**Results for crystals of space group Pmm2: volume per atom and minimum direct gap**

Listed here are the volume per atom and minimum direct gap of 9 crystals of space group Pmm2, as obtained from r2SCAN calculations run in the unnamed code. Mind that the mean atomic mass is not calculated here. It is fixed by the chemical formula.

\begin{tabular}{lrrr}
\hline
crystal & volume per atom (Å³) & mean atomic mass (u) & minimum direct gap (eV) \\
\hline
Al3InSb4 & 30.8 & 85.4 & 1.416 \\
LaNbPb2O6 & 17.5 & 74.2 & 2.361 \\
Ta2O5 & 12.4 & 63.1 & 3.185 \\
AlGa3As3P & 22.2 & 61.5 & 1.472 \\
SrTiSnPbO6 & 13.0 & 55.7 & 3.159 \\
W3SeO12 & 13.4 & 51.4 & 1.468 \\
Al3InP4 & 21.7 & 40.0 & 1.842 \\
Nb2O5 & 12.4 & 38.0 & 2.555 \\
Al2GaInN4 & 11.8 & 36.8 & 2.213 \\
\hline
\end{tabular}

No crystal in the table exceeds the minimum direct gap of Ta2O5, which is 3.185 eV, and none falls below that of Al3InSb4, which is 1.416 eV. In most cases, the crystals with a larger minimum direct gap are those with a smaller volume per atom.

Compare SrTiSnPbO6 with Al2GaInN4. The minimum direct gap of SrTiSnPbO6 is larger (3.159 eV against 2.213 eV), while its volume per atom is larger (13.0 Å³ against 11.8 Å³), contrary to the tendency. The minimum direct gap hardly differs between AlGa3As3P (1.472 eV) and W3SeO12 (1.468 eV), while the volume per atom does: 22.2 Å³ for AlGa3As3P, 13.4 Å³ for W3SeO12.

A word of caution: some of the crystals listed here exist only on paper, and calculations of this kind do not show whether all of them can be made.